What follows is a table of 18 crystals that contain hafnium together with their elastic constant C13, formation energy and shear modulus, each value calculated with r2SCAN in the unnamed plane-wave code.

```
crystal     structure  C13 (GPa)  formation energy (eV/atom)  shear modulus (GPa)
BaHfZn2        P4/mmm         42                       -0.07                31.25
Hf2Co          I4/mcm         75                       -0.21                36.37
HfTaGe         I4/mmm         97                       -0.63                76.83
CaHf2PbO6      P4/mmm         84                       -3.10                91.22
ZrHfSiC        P4/mmm         63                       -0.50                98.59
HfSnO4        P-42_1m        157                       -2.79               101.72
ZrHfAsC        P4/mmm         58                       -0.72               109.60
ZrHfSi2O8       I-4m2        155                       -3.44               110.51
HfTa3Al2C2       P3m1        117                       -0.67               130.90
Zr3HfN4        I4/mmm        118                       -1.93               160.98
ZrHfTi2N4        P4mm        116                       -1.89               167.24
Hf2TiCN2         P3m1        148                       -1.66               181.15
Zr2HfC2N         P3m1        121                       -1.42               187.05
ZrHf2C2N         P3m1        123                       -1.45               194.73
Hf2TaC2N        P-3m1        167                       -1.33               200.22
HfTaNb2C4      P4/mmm        128                       -0.82               215.19
Hf2TaC3         P-3m1        140                       -1.04               217.43
HfTa3C4        P4/mmm        140                       -0.85               222.98
```

Among all entries, HfTa3C4 shows the highest shear modulus and BaHfZn2 the lowest shear modulus, with values of 222.98 GPa and 31.25 GPa respectively. Across the table, crystals with a higher shear modulus mostly have a higher elastic constant C13 as well, although the link is not strict. Not every pair fits the tendency. The shear modulus of Zr2HfC2N (187.05 GPa) is higher than that of HfSnO4 (101.72 GPa), but the elastic constant C13 of Zr2HfC2N, 121 GPa, is lower than the 157 GPa found for HfSnO4. The tendency is broken by ZrHf2C2N and ZrHfSi2O8 as well, since ZrHf2C2N has the higher shear modulus (194.73 GPa against 110.51 GPa) while its elastic constant C13, 123 GPa, is lower than the 155 GPa of ZrHfSi2O8. For the 10 entries that contain carbon, the shear modulus averages 175.78 GPa, compared with 97.02 GPa for all other entries.